**Films with (110) faces that contain iron: surface energy and mean nearest-neighbour distance**

The table below lists the surface energy and mean nearest-neighbour distance of 9 films with (110) faces that contain iron. I calculated all values with PET-OMat-S in UPET.

| crystal | crystal structure | film | surface energy (J/m²) | mean nearest-neighbour distance (Å) |
|---|---|---|---|---|
| Al5Fe3(110) | P4/mmm | 6.2 Å | 1.83 | 2.478 |
| CrFeNiCu(110) | P4mm | 6.9 Å | 2.17 | 2.452 |
| NaFeF3(110) | Cmcm | 6.0 Å | 0.47 | 2.053 |
| V2AlFe3(110) | P4/mmm | 8.0 Å | 2.40 | 2.380 |
| FeNiPt2(110) | P4/mmm | 3.8 Å | 2.10 | 2.554 |
| Fe3Ni2(110) | C2/m | 11.3 Å | 2.28 | 2.420 |
| Fe2CoPt(110) | Pmmm | 6.3 Å | 1.86 | 2.488 |
| FeRh(110) | CsCl type | 10.6 Å | 1.92 | 2.563 |
| AlFe(110) | CsCl type | 4.0 Å | 1.66 | 2.549 |

The surface energies range from 0.47 J/m² for NaFeF3(110) up to 2.40 J/m² for V2AlFe3(110). There is no obvious pattern connecting the surface energy with the mean nearest-neighbour distance in this set.